# Table of lattice parameter a and minimum optical phonon frequency: crystals of space group F-43m that contain iridium

Calculated with r2SCAN in VASP 6.6.1, the lattice parameter a and minimum optical phonon frequency of 6 crystals of space group F-43m that contain iridium are listed here.

```
crystal,a (Å),min. optical phonon at Γ (cm⁻¹)
SrTiGaIr,6.61,116
MgZrInIr,6.60,128
BaTiGaIr,6.78,92
MgTiGaIr,6.20,154
MgZrTlIr,6.64,116
MgZrAlIr,6.42,151
```

Of all entries, BaTiGaIr has the largest lattice parameter a (6.78 Å) and MgTiGaIr the smallest (6.20 Å). Broadly, minimum optical phonon frequency falls as lattice parameter a rises.